This exercise uses 9 crystals of space group R-3m. Their Debye temperature and Young's modulus come from calculations with PBEsol in the unnamed code.

| crystal | elastic Debye temperature (K) | Young's modulus (GPa) |
|---|---|---|
| Cs4PdPt | 93 | 13.52 |
| CuBiO2 | 211 | 54.08 |
| CsCd4P3 | 231 | 59.25 |
| Sc4GaPt3 | 256 | 105.92 |
| MgSn3C4N8 | 348 | 66.76 |
| TaNb3P4 | 447 | 226.66 |
| Zr5Al2C3 | 563 | 253.17 |
| ScTiN2 | 945 | 461.06 |
| Si3Ge3N8 | 980 | 499.72 |

- Si3Ge3N8 has the highest Debye temperature in the table, 980 K. The lowest Debye temperature belongs to Cs4PdPt, with 93 K.
- The Debye temperature and the Young's modulus mostly rise together. A crystal with a higher Debye temperature usually has a higher Young's modulus.
- Not every pair follows the trend. Take MgSn3C4N8 and Sc4GaPt3, with a Debye temperature of 348 K and 256 K. The Young's modulus values are 66.76 GPa and 105.92 GPa. So the Young's modulus of MgSn3C4N8 is lower, against the trend.
- Split the table in two. The 3 crystals that contain nitrogen have a mean Debye temperature of 758 K. The rest have 300 K.